### Computed change in volume per atom and distance to the site's neighbours for point defects in crystals that contain carbon

The table lists the calculated change in volume per atom and distance to the site's neighbours of 13 point defects in crystals that contain carbon. All values were obtained with PBEsol in VASP 6.6.1.

```
crystal,crystal structure,defect,change in volume (%),mean distance to neighbours (Å)
HfC,rock salt,"Ge-doped, cell of 32 atoms",3.3,2.47
Zr2CS,P6_3/mmc,"Si-doped, cell of 32 atoms",3.0,2.49
TaNbCN,Pmm2,12.5% P,3.4,2.43
CaCdC2O6,R-3,"Si-doped, cell of 40 atoms",1.7,1.57
Ta2NbCN2,Amm2,12.5% Zr,1.3,2.23
TiVCN,R3m,"Hf-doped, cell of 28 atoms",2.0,2.17
TiNbAlC,P-3m1,25% V,-2.4,2.03
WSiC2,P3m1,"N-doped, cell of 32 atoms",-0.8,1.92
Lu6ZnSnC2,P4/mmm,"Si-doped, cell of 30 atoms",4.7,2.56
GeC,P6_3mc,"25% N, −2% biaxial strain in the (0001) plane",0.7,1.97
TaSiC2,P3m1,25% In,2.1,2.15
ScTaC2,R-3m,"Ti-doped, cell of 28 atoms",-0.5,2.20
Nb2Cr2CN,P4mm,"W-doped, cell of 24 atoms",-0.7,2.16
```

Of the crystals listed, Si-doped Lu6ZnSnC2 has the largest change in volume per atom (4.7 %) and TiNbAlC with 25% V the smallest change in volume per atom (−2.4 %). In general, a larger change in volume per atom is accompanied by a larger distance to the site's neighbours. Counter to this tendency, the distance to the site's neighbours of Si-doped CaCdC2O6 (1.57 Å) is smaller than that of W-doped Nb2Cr2CN (2.16 Å), even though the change in volume per atom of Si-doped CaCdC2O6 is larger (1.7 % vs −0.7 %).